# Calculated density and lattice thermal conductivity at 300 K for crystals with the zinc-blende structure

Using UPET at the PET-OMAD-S level, we calculated the density and lattice thermal conductivity at 300 K of 16 crystals with the zinc-blende structure. The values are listed below.

```
crystal  density (g/cm³)  lattice thermal conductivity at 300 K (W/(m K))
HfC               10.122                                               33
SnC                6.809                                              137
CdTe               5.816                                                7
InSb               5.677                                               14
CdSe               5.645                                                9
GaSb               5.576                                               28
InAs               5.572                                               21
BeTe               5.126                                               89
SiGe               3.944                                              112
TiC                3.867                                               77
AlAs               3.695                                               64
BN                 3.520                                              834
AlN                3.242                                              310
BeO                3.022                                              389
BP                 3.008                                              449
BeS                2.407                                              204
```

The highest density here is that of HfC, 10.122 g/cm³, and the lowest is found for BeS, 2.407 g/cm³. As the density becomes higher, the lattice thermal conductivity at 300 K mostly becomes lower, with some exceptions. Compare SnC with InAs: SnC has the higher density (6.809 g/cm³ against 5.572 g/cm³) but the higher lattice thermal conductivity at 300 K (137 W/(m K) against 21 W/(m K)). HfC likewise does not follow the trend when set against CdSe. Its density is higher (10.122 g/cm³ versus 5.645 g/cm³), whereas its lattice thermal conductivity at 300 K is higher (33 W/(m K) versus 9 W/(m K)). Averaged over the 3 crystals that contain carbon, the density is 6.933 g/cm³. The remaining crystals average 4.327 g/cm³.